## Calculated estimated Vickers hardness, elastic constant C11 and longitudinal speed of sound for crystals of four elements

We use VASP to calculate, with PBEsol, the estimated Vickers hardness, elastic constant C11 and longitudinal speed of sound of 9 crystals of four elements. The table collects the results.

```
crystal      structure  estimated Vickers hardness (GPa)  C11 (GPa)  longitudinal speed of sound (km/s)
AlGa4As4P        I-4m2                               6.7      140.3                                 5.3
InB2SbP2          P3m1                               7.0      135.3                                 5.6
AlIn5As3N3        P3m1                               4.8      126.4                                 4.6
Ga4InSbAs4         R3m                               5.1      109.7                                 4.4
Al4SbAs2P        I-42m                               5.7      104.5                                 5.8
Al2InSb2As       I-4m2                               4.1       98.1                                 4.4
AlGa2InSb4         R3m                               4.0       87.5                                 4.0
Al2GaIn2Sb5        R3m                               3.7       84.1                                 4.0
GaIn2Sb2As        P3m1                               3.5       82.1                                 3.8
```

On the whole, the crystals with the higher estimated Vickers hardness also have the higher longitudinal speed of sound. The tendency fails for AlGa4As4P against Al4SbAs2P: the estimated Vickers hardness of AlGa4As4P is higher (6.7 GPa versus 5.7 GPa), and still its longitudinal speed of sound is lower (5.3 km/s versus 5.8 km/s). On average, the longitudinal speed of sound is 5.6 km/s for the 3 crystals that contain phosphorus and 4.2 km/s for the others.